The following table gives calculated maximum shift of a host atom and outward shift of the neighbours for 8 zinc vacancies. The calculations used PBE as implemented in Quantum ESPRESSO 7.5.

```
crystal     crystal structure                                                                 defect  max. shift of a host atom (Å)  mean outward shift of neighbours (Å)
ZnS               zinc blende                                           Zn vacancy, cell of 31 atoms                           0.06                                 −0.04
Zn4SeS3                  P3m1                             Zn vacancy (site 4 of 4), cell of 31 atoms                           0.10                                 −0.02
Zn3Cd2SeS4                R3m                             Zn vacancy (site 3 of 3), cell of 29 atoms                           0.15                                  0.10
ZnCdHgS3                 P3m1                             Zn vacancy (site 1 of 2), cell of 35 atoms                           0.26                                  0.14
MgZn5O6                    Cm                             Zn vacancy (site 4 of 5), cell of 23 atoms                           0.20                                  0.17
MgZnO2                 Pmn2_1  Zn vacancy, +0.8% biaxial strain in the (001) plane, cell of 31 atoms                           0.25                                  0.24
MgZn3Cd2O6               C222                             Zn vacancy (site 2 of 2), cell of 23 atoms                           0.42                                  0.37
MgZn2CdO4                P3m1                             Zn vacancy (site 4 of 4), cell of 47 atoms                           0.42                                  0.38
```

The 4 crystals that contain sulfur have a mean maximum shift of a host atom of 0.14 Å. For the others, the mean is 0.32 Å. A larger outward shift of the neighbours tends to go with a larger maximum shift of a host atom, although not in every case. Take the Zn vacancy in MgZn5O6 and the Zn vacancy in ZnCdHgS3. The outward shift of the neighbours of the Zn vacancy in MgZn5O6 is larger, 0.17 Å against 0.14 Å, but its maximum shift of a host atom, 0.20 Å, is smaller than that of the Zn vacancy in ZnCdHgS3, 0.26 Å.